We calculated the band gap and effective electron mass for 6 crystals that contain antimony using revTPSS in VASP 6.6.1, and the results are gathered in the table. The geometries used here come from an earlier relaxation with PBE, not with the method that produced the tabulated values. The mean atomic mass in the table is taken from the formula, not from the calculations.

| crystal | structure | band gap (eV) | mean atomic mass (u) | electron mass (mₑ) |
|---|---|---|---|---|
| AlGaSbAs | R3m | 0.5 | 73 | 0.079 |
| Al2GaInSb4 | P1 | 0.4 | 91 | 0.038 |
| Al3SbAs2 | C222 | 1.0 | 59 | 0.164 |
| Sc2Sb2Te3Se3 | Pm | 0.4 | 95 | 0.446 |
| B3SbP2 | Cc | 0.8 | 36 | 0.285 |
| Al7Sb3As4 | R3m | 0.7 | 61 | 0.109 |

Of all entries, Sc2Sb2Te3Se3 has the largest effective electron mass (0.446 mₑ) and Al2GaInSb4 has the smallest effective electron mass (0.038 mₑ). Within this table, the effective electron mass and the band gap look unrelated.